Calculated effective electron mass, effective hole mass and minimum direct gap of 12 crystals of three elements. Method PBE, program SIESTA 5.4.2. Structures were relaxed beforehand with rev-vdW-DF2.

| crystal | structure | electron mass (mₑ) | hole mass (mₑ) | minimum direct gap (eV) |
|---|---|---|---|---|
| HgPbS2 | R3m | 0.14 | 0.860 | 1.04 |
| Ge2SeS | P2_1/m | 0.25 | 0.467 | 1.06 |
| ZrPtS4 | P2/m | 0.43 | 0.590 | 0.83 |
| HgSnS2 | R3m | 0.25 | 0.760 | 1.05 |
| PtSnS4 | P2/m | 0.58 | 0.535 | 1.20 |
| HfPtS4 | P2/m | 0.44 | 0.613 | 0.91 |
| WMoO4 | P-3m1 | 0.64 | 0.540 | 1.25 |
| Sn4SeS3 | Pm | 0.20 | 0.446 | 0.88 |
| MgHgS2 | R3m | 0.09 | 0.599 | 0.76 |
| Ge2IN | Pmn2_1 | 0.34 | 0.421 | 0.95 |
| MgPbI4 | R-3m | 0.72 | 0.949 | 1.87 |
| MgGeO2 | P4mm | 0.73 | 1.570 | 2.10 |

Mostly, a crystal with a larger effective electron mass also has a larger minimum direct gap. Against the trend, ZrPtS4 has a larger effective electron mass than HgPbS2, 0.43 mₑ against 0.14 mₑ, while its minimum direct gap of 0.83 eV is smaller than the 1.04 eV of HgPbS2. MgGeO2 has the largest effective electron mass (0.73 mₑ), and MgHgS2 has the smallest effective electron mass (0.09 mₑ). Mean effective electron mass: 0.16 mₑ for the 3 crystals that contain mercury, 0.48 mₑ for the rest.